# Project table of crystals that contain titanium with density, formation energy, minimum direct gap and effective hole mass

What follows are 9 crystals that contain titanium with their density, formation energy, minimum direct gap and effective hole mass. Every value comes from our own PBEsol calculations in VASP.

| crystal | structure | density (g/cm³) | formation energy (eV/atom) | minimum direct gap (eV) | hole mass (mₑ) |
|---|---|---|---|---|---|
| HfTi2Pb3O9 | P-3m1 | 9.1 | -2.4790 | 2.18 | 0.453 |
| Ti2SnPb3O9 | Cm | 8.5 | -2.1031 | 2.60 | 0.611 |
| LaTiAlPbO6 | P4_2/mmc | 7.5 | -2.8978 | 2.29 | 0.862 |
| Ti2GePbO6 | P4/mmm | 6.7 | -2.2499 | 1.81 | 0.418 |
| TiGeO3 | Amm2 | 4.7 | -2.2837 | 2.29 | 0.659 |
| Li4Ti2SiPbO10 | P-4m2 | 4.3 | -2.3890 | 1.97 | 1.614 |
| TiO2 | rutile | 4.3 | -3.1446 | 1.83 | 2.885 |
| KScTi2O6 | Pmm2 | 3.7 | -3.0652 | 3.11 | 2.210 |
| ZrTiS4 | I-4 | 2.8 | -1.1192 | 1.90 | 2.035 |

Of all the entries, TiO2 has the largest effective hole mass, at 2.885 mₑ, and Ti2GePbO6 has the smallest, at 0.418 mₑ. If you sort by effective hole mass, you will see the density fall as the effective hole mass rises for most of the crystals, though not for every one.

An exception to watch for is Ti2SnPb3O9. Its effective hole mass of 0.611 mₑ is above the 0.418 mₑ of Ti2GePbO6, and still its density (8.5 g/cm³) is higher than that of Ti2GePbO6 (6.7 g/cm³). If we take only the 5 crystals that contain lead, the effective hole mass averages 0.792 mₑ. Over the remaining crystals it averages 1.947 mₑ.